Table of c-axis lattice thermal conductivity at 300 K and formation energy for crystals that contain aluminium

Using UPET with PET-OMat-S+D3(BJ), c-axis lattice thermal conductivity at 300 K and formation energy were computed for 15 crystals that contain aluminium, and these values make up the table below.

\begin{tabular}{lrrr}
\hline
crystal & structure & c-axis lattice thermal conductivity at 300 K (W/(m K)) & formation energy (eV/atom) \\
\hline
ScAlN2 & P3m1 & 60.1 & -1.59 \\
AlN & R3m & 176.8 & -1.54 \\
ScAlN2 & R3m & 54.5 & -1.53 \\
AlN & NiAs type & 77.3 & -1.29 \\
ScAlIn2N4 & R3m & 5.8 & -0.73 \\
InAlN2 & R-3m & 7.2 & -0.50 \\
Al3InP4 & I-42m & 21.8 & -0.48 \\
Al2GaAsP2 & I-4m2 & 32.2 & -0.46 \\
Al3As2P & P3m1 & 40.1 & -0.46 \\
Al2InAsP2 & I-4m2 & 19.6 & -0.39 \\
Al3InAs4 & I-42m & 17.8 & -0.35 \\
Al2BAsP2 & I-4m2 & 16.9 & -0.23 \\
Al7Sb3As4 & R3m & 14.3 & -0.22 \\
AlAgHg2Te4 & I-42m & 0.5 & -0.18 \\
Al3InSb4 & I-42m & 13.2 & -0.05 \\
\hline
\end{tabular}

The c-axis lattice thermal conductivity at 300 K ranges from 0.5 W/(m K) for AlAgHg2Te4 up to 176.8 W/(m K) for AlN (R3m). Next, set c-axis lattice thermal conductivity at 300 K against formation energy. On the whole, the crystals with a higher c-axis lattice thermal conductivity at 300 K are those with a lower formation energy.

Al2InAsP2 runs against this trend. Its c-axis lattice thermal conductivity at 300 K is higher than that of ScAlIn2N4 (19.6 W/(m K) against 5.8 W/(m K)), yet its formation energy is higher (-0.39 eV/atom against -0.73 eV/atom). Along Al3InP4 21.8 W/(m K), Al3InAs4 17.8 W/(m K), Al3InSb4 13.2 W/(m K), where one element moves down its group, the c-axis lattice thermal conductivity at 300 K goes down with each step. Among the crystals, 6 contain nitrogen. Their mean c-axis lattice thermal conductivity at 300 K is 63.6 W/(m K), while that of the others is 19.6 W/(m K).